## Films with (10-10) faces and their calculated band gap and electron affinity

The table below lists 8 films with (10-10) faces with their band gap and electron affinity. All of these values come from LDA calculations run in VASP.

\begin{tabular}{lrrrr}
\hline
crystal & crystal structure & film & band gap (eV) & electron affinity (eV) \\
\hline
SiO2(10-10) & R32 & 4.6 Å & 3.559 & 3.85 \\
SiC(10-10) & wurtzite & 5.3 Å, H-capped & 3.248 & 1.97 \\
Mg2ZnO3(10-10) & P-3m1 & 5.1 Å & 1.925 & 4.14 \\
InSb(10-10) & wurtzite & 15.7 Å & 0.373 & 4.30 \\
CdTe(10-10) & wurtzite & 7.9 Å & 1.335 & 4.08 \\
AlP(10-10) & wurtzite & 16.6 Å & 1.688 & 4.13 \\
InP(10-10) & wurtzite & 14.2 Å & 0.904 & 4.38 \\
AlN(10-10) & wurtzite & 16.1 Å & 2.783 & 3.11 \\
\hline
\end{tabular}

As a rough pattern, crystals with a larger band gap tend to have a smaller electron affinity, though not every pair follows it. Mg2ZnO3(10-10) and CdTe(10-10) go against the trend. Mg2ZnO3(10-10) has the larger band gap of the two (1.925 eV versus 1.335 eV), but its electron affinity of 4.14 eV is larger than the 4.08 eV we get for CdTe(10-10). The band gap spans from 0.373 eV for InSb(10-10) up to 3.559 eV for SiO2(10-10).